**Transverse speed of sound, Poisson's ratio and bulk modulus in crystals of four elements**

Using VASP and the r2SCAN method, we computed the transverse speed of sound, Poisson's ratio and bulk modulus for 9 crystals of four elements, and the table gathers them in one place. Only the mean atomic mass does not come from the calculations, since it is determined by the formula.

```
crystal,structure,transverse speed of sound (km/s),Poisson's ratio,mean atomic mass (u),bulk modulus (GPa)
Sn3PbSe2S2,P4/mmm,2.2,0.2676,98,56.3
MgAl4CdO8,F-43m,4.4,0.3111,27,201.9
Al3SbAsP,P3m1,3.4,0.2551,51,71.0
BaCaZr2O6,P4/mmm,4.0,0.2779,46,165.3
GaIn2AsP2,P3m1,2.8,0.2687,73,69.5
LuBi2ClO4,P4/mmm,2.3,0.2702,87,81.6
BaSrNb2O6,Fm-3m,3.9,0.2867,51,187.2
TiMnIrGe,F-43m,3.2,0.2890,92,239.5
NaLaBiI,P4/mmm,1.9,0.2602,124,35.2
```

No crystal here exceeds MgAl4CdO8 in Poisson's ratio, which reaches 0.3111, and none falls below Al3SbAsP, at 0.2551. As a rule of thumb, the bulk modulus follows the Poisson's ratio here. A crystal whose Poisson's ratio is higher mostly has a bulk modulus that is higher.

Compare Sn3PbSe2S2 and Al3SbAsP: the Poisson's ratio is higher for Sn3PbSe2S2 (0.2676, against 0.2551), while the bulk modulus is lower (56.3 GPa, against 71.0 GPa). If we separate the 4 crystals that contain oxygen from the rest, the mean Poisson's ratio comes to 0.2865 for that group and 0.2681 for the others.